Listed are 7 crystals of three elements with their shear modulus, elastic constant C11, elastic constant C12 and elastic constant C44, as calculated by rSCAN in GPAW.

| crystal | structure | shear modulus (GPa) | C11 (GPa) | C12 (GPa) | C44 (GPa) |
|---|---|---|---|---|---|
| ScInN2 | P4/mmm | 127 | 396.89 | 76 | 142.84 |
| ScAlN2 | P4/mmm | 185 | 506.33 | 55 | 219.64 |
| YAlN2 | P4/mmm | 145 | 387.72 | 68 | 161.18 |
| NaLiS | half-Heusler | 15 | 67.66 | 18 | 10.70 |
| Al4AsP3 | I-42m | 50 | 132.98 | 64 | 64.95 |
| CsLiSe | P4/nmm | 12 | 39.05 | 11 | 10.37 |
| Sr3PbO | Pm-3m | 36 | 85.03 | 26 | 41.19 |

A general tendency is seen: as the elastic constant C11 becomes higher, the elastic constant C12 mostly becomes higher too. The tendency does not hold for ScAlN2 compared with YAlN2. With elastic constant C11 values of 506.33 GPa and 387.72 GPa, their elastic constants C12 are 55 GPa and 68 GPa, so the elastic constant C12 of ScAlN2 is lower.